# Calculated maximum zone-centre phonon frequencies without LO shift of crystals that contain nitrogen

Using UPET with PET-OMat-S, the maximum zone-centre phonon frequencies without LO shift were calculated for 14 crystals that contain nitrogen, and the results are gathered in the table. The mean atomic mass is included for reference. It follows from the formula and is not an outcome of the calculations.

| crystal | structure | max. phonon at Γ, no LO shift (cm⁻¹) | mean atomic mass (u) |
|---|---|---|---|
| Y3Sc2Ga3N8 | Cm | 677.84 | 42 |
| YAl4BN6 | P3m1 | 1125.50 | 24 |
| Al2InAsN2 | P3m1 | 691.41 | 45 |
| VGeN2F2 | Pm | 826.07 | 32 |
| AlGa3Sb3N | Pmm2 | 362.10 | 77 |
| WMoN | R3m | 578.45 | 98 |
| MoN | WC type | 427.84 | 55 |
| MgTa2PbN4 | I-4m2 | 503.42 | 81 |
| Si2N2O | Cmc2_1 | 1046.66 | 20 |
| Ti5MoN6 | C2/m | 576.41 | 35 |
| ZrHfN | Pmn2_1 | 502.49 | 95 |
| Sc2GaIn2N5 | R3m | 621.22 | 46 |
| Al2Ga3InN6 | P-4m2 | 751.09 | 38 |
| TiNbWN3 | Imm2 | 601.20 | 61 |

The maximum zone-centre phonon frequency without LO shift and the mean atomic mass tend to run counter to each other, with a higher maximum zone-centre phonon frequency without LO shift generally accompanied by a lower mean atomic mass. Not every crystal follows this pattern. Compare WMoN and MoN, whose maximum zone-centre phonon frequency without LO shift values are 578.45 cm⁻¹ and 427.84 cm⁻¹, respectively. Although the maximum zone-centre phonon frequency without LO shift of WMoN is higher, its mean atomic mass (98 u) is higher than that of MoN (55 u). At one end of the range sits YAl4BN6, with a maximum zone-centre phonon frequency without LO shift of 1125.50 cm⁻¹. At the other end is AlGa3Sb3N, with 362.10 cm⁻¹.